### Calculated longitudinal speed of sound, transverse speed of sound and shear modulus of crystals that contain carbon

For 18 crystals that contain carbon, the longitudinal speed of sound, transverse speed of sound and shear modulus were calculated with PET-MAD-S 1.6. The calculations were performed with UPET, and the results are collected in the table. The mean atomic mass is not a calculated quantity. It follows directly from the chemical formula.

| crystal | structure | mean atomic mass (u) | longitudinal speed of sound (km/s) | transverse speed of sound (km/s) | shear modulus (GPa) |
|---|---|---|---|---|---|
| Pb4CI4 | I4/mmm | 149.82 | 2.43 | 1.079 | 9.1 |
| GePb5C4 | Imm2 | 115.67 | 3.70 | 2.103 | 40.2 |
| GePbC2 | P3m1 | 75.96 | 5.44 | 3.224 | 86.8 |
| HfTa3C4 | Pm-3m | 96.17 | 5.68 | 3.283 | 151.4 |
| Ta3W3C5 | Cm | 104.95 | 5.76 | 3.114 | 149.5 |
| Ta5VC6 | C2/m | 85.65 | 5.83 | 3.335 | 146.7 |
| ZrHf5C2N4 | C2/m | 88.64 | 5.86 | 3.554 | 154.3 |
| ZrHf5C3N3 | Cm | 88.48 | 5.98 | 3.673 | 163.0 |
| HfMoCN | R3m | 75.11 | 6.17 | 3.289 | 121.8 |
| TiWCN | Cm | 64.43 | 6.37 | 3.483 | 128.2 |
| TaNbCN | Imm2 | 74.97 | 6.49 | 3.761 | 157.1 |
| Ti6AlInC2 | Fm-3m | 45.30 | 6.97 | 3.790 | 73.0 |
| HfTi2CN2 | Immm | 52.37 | 7.50 | 4.461 | 164.4 |
| Zr3CN2 | I4/mmm | 52.28 | 7.70 | 4.639 | 149.9 |
| Ti4Ru2C3N3 | Pm | 39.31 | 7.94 | 4.345 | 122.6 |
| Si3PbC4 | Pmm2 | 42.44 | 7.97 | 4.816 | 135.5 |
| Si5Ge2C5 | Pmm2 | 28.81 | 8.56 | 4.823 | 91.1 |
| Si9C | R3m | 26.48 | 8.61 | 4.995 | 60.8 |

In general, a higher transverse speed of sound is accompanied by a higher longitudinal speed of sound. One deviation from the trend is found when ZrHf5C2N4 is compared with HfMoCN: with a higher transverse speed of sound (3.554 km/s against 3.289 km/s), ZrHf5C2N4 nevertheless has a longitudinal speed of sound that is lower (5.86 km/s against 6.17 km/s).